**Table of calculated bulk modulus, estimated Vickers hardness and Debye temperature: elemental crystals**

This table gives calculated values, not measured ones: the bulk modulus, estimated Vickers hardness and Debye temperature of 8 elemental crystals, obtained with SCC-DFTB in DFTB+ 25.1.

```
crystal  structure  bulk modulus (GPa)  estimated Vickers hardness (GPa)  elastic Debye temperature (K)
C             Ia-3               542.5                             88.75                           2355
Si             R-3               100.1                              9.36                            617
Si        P6_3/mmc                97.9                              9.34                            628
Si         diamond                97.7                              9.36                            629
C         P6_3/mmc               531.3                             85.75                           2318
Si            Cmcm                85.1                              7.49                            571
C         P4_32_12               464.5                             77.90                           2207
Si            C2/m                89.9                              8.46                            602
```

C (Ia-3) has the highest Debye temperature in the table, at 2355 K, and Si (Cmcm) the lowest, at 571 K. In general, the estimated Vickers hardness rises with the Debye temperature, although not in every case. Si (P6_3/mmc) departs from this tendency: its Debye temperature is higher than that of Si (R-3) (628 K against 617 K), yet its estimated Vickers hardness is lower (9.34 GPa against 9.36 GPa).